This table holds 14 crystals that contain scandium. For each one it gives the volume per atom, elastic constant C33, maximum zone-centre phonon frequency without LO shift and elastic constant C12, as calculated with PET-OMat-S in UPET 0.3.1.

```
crystal     structure  volume per atom (Å³)  C33 (GPa)  max. phonon at Γ, no LO shift (cm⁻¹)  C12 (GPa)
ScAl2GaN4         R3m                  9.54      505.5                                737.75      130.9
ScGaB2N4        P-42m                  9.16      425.9                                859.51      161.4
ScV2N2Cl        P-6m2                 12.59      372.3                                494.51       61.0
Sc5RuN6         P-3m1                 11.15      334.9                                621.11      144.5
YScMn2O6        P-3m1                 12.22      246.8                                727.41      125.4
Sc2Ga3InN6       P31m                 13.46      245.1                                631.85       90.8
ScTiInC         P-6m2                 16.81      191.5                                524.28       67.7
ScGa3C3         P-6m2                 14.27      171.9                                594.18      102.9
ScIn3C3      P6_3/mmc                 15.76      155.0                                596.78       98.9
Sc2AlAg5         R-3m                 18.35      152.2                                209.61       70.8
Sc3Te3N         P-62m                 24.60      110.0                                623.63       31.6
LaScBi2O6          R3                 15.92      106.2                                554.92       92.2
ScAlAs2          P3m1                 26.19       96.2                                318.45       40.1
ScNbPb4          I422                 26.08       95.4                                226.38       55.4
```

Of all crystals here, ScGaB2N4 has the highest maximum zone-centre phonon frequency without LO shift. Its value is 859.51 cm⁻¹. The lowest maximum zone-centre phonon frequency without LO shift belongs to Sc2AlAg5, with 209.61 cm⁻¹. The table shows a trend. When the volume per atom is larger, the maximum zone-centre phonon frequency without LO shift is mostly lower. Among the departures from this tendency is Sc3Te3N. Its volume per atom of 24.60 Å³ exceeds the 12.59 Å³ of ScV2N2Cl, whereas its maximum zone-centre phonon frequency without LO shift (623.63 cm⁻¹) is higher than the 494.51 cm⁻¹ found for ScV2N2Cl. The mean maximum zone-centre phonon frequency without LO shift is 705.82 cm⁻¹ for the 4 crystals that contain gallium, and 489.71 cm⁻¹ for the rest.